# Formation energy and volume per atom of crystals that contain iron: Calculated Values

The formation energy and volume per atom of 12 crystals that contain iron were computed in VASP at the PBE+U level and are listed here.

| crystal | structure | formation energy (eV/atom) | volume per atom (Å³) |
|---|---|---|---|
| BeFe2O4 | Pnma | -2.098 | 9.7 |
| FeCo5O8 | R-3m | -1.437 | 10.0 |
| Cr2CdFeO6 | Pmc2_1 | -1.804 | 10.6 |
| V3Fe3O8 | C2/m | -2.122 | 11.4 |
| Ta2MnFe2O8 | C2/c | -2.615 | 12.1 |
| Mg2FeOF4 | Cmcm | -3.188 | 12.6 |
| Cd3FeCoO6 | R-3c | -1.337 | 12.7 |
| TlFe3O6 | P2/c | -1.449 | 13.1 |
| BaV3FeO10 | P-1 | -2.380 | 14.2 |
| RbFe2Ag7O6 | C2/m | -0.631 | 16.6 |
| K5VFe2O6 | I-42d | -1.708 | 19.1 |
| CsTl2FeF6 | Fm-3m | -2.454 | 21.4 |

Sorting by the volume per atom leaves the formation energy without a clear pattern. With almost equal volumes per atom of 12.6 Å³ and 12.7 Å³, the crystals Mg2FeOF4 and Cd3FeCoO6 still differ in formation energy, at -3.188 eV/atom and -1.337 eV/atom. Of all entries, CsTl2FeF6 reaches the largest volume per atom (21.4 Å³) and BeFe2O4 the smallest (9.7 Å³).